**A comparison of formation energy and band gap for crystals that contain oxygen**

For this report, the formation energy and band gap of 13 crystals that contain oxygen were calculated with PBE using SIESTA, and the results are collected in the following table. The mean atomic mass in the table is not a result of the calculations, since it follows directly from the chemical formula.

| crystal | structure | mean atomic mass (u) | formation energy (eV/atom) | band gap (eV) |
|---|---|---|---|---|
| Y3ScO6 | Cm | 40.8 | -3.657 | 3.79 |
| ZrO2 | P4_2/mnm | 41.1 | -3.446 | 3.42 |
| LaLuSO2 | P3m1 | 75.6 | -2.776 | 2.60 |
| Ba2TaBiO6 | C2/m | 76.1 | -2.613 | 2.57 |
| HfSi2SnO8 | P-4 | 40.1 | -2.385 | 3.63 |
| MgZnSiO4 | Imma | 26.0 | -2.334 | 2.96 |
| BaSrIn2O5 | Cm | 59.4 | -2.216 | 0.98 |
| Si3GeO8 | P-4m2 | 23.7 | -2.196 | 4.72 |
| MgGeO3 | Cm | 29.0 | -1.939 | 0.00 |
| SrYCuAgO5 | P4mm | 47.5 | -1.807 | 0.00 |
| MnO2 | P4_2nm | 29.0 | -1.761 | 0.40 |
| CdSnO3 | Cm | 55.8 | -1.138 | 0.00 |
| CuO | zinc blende | 39.8 | -0.470 | 0.00 |

There is a tendency in the table for a higher formation energy to go together with a smaller band gap, even if not every crystal fits it. An example that breaks the trend is Si3GeO8, whose formation energy of -2.196 eV/atom is higher than the -2.776 eV/atom of LaLuSO2, but whose band gap of 4.72 eV is larger than the 2.60 eV of LaLuSO2.

Calculations like these do not establish whether all of the crystals can be made in practice, and some of them exist only on paper.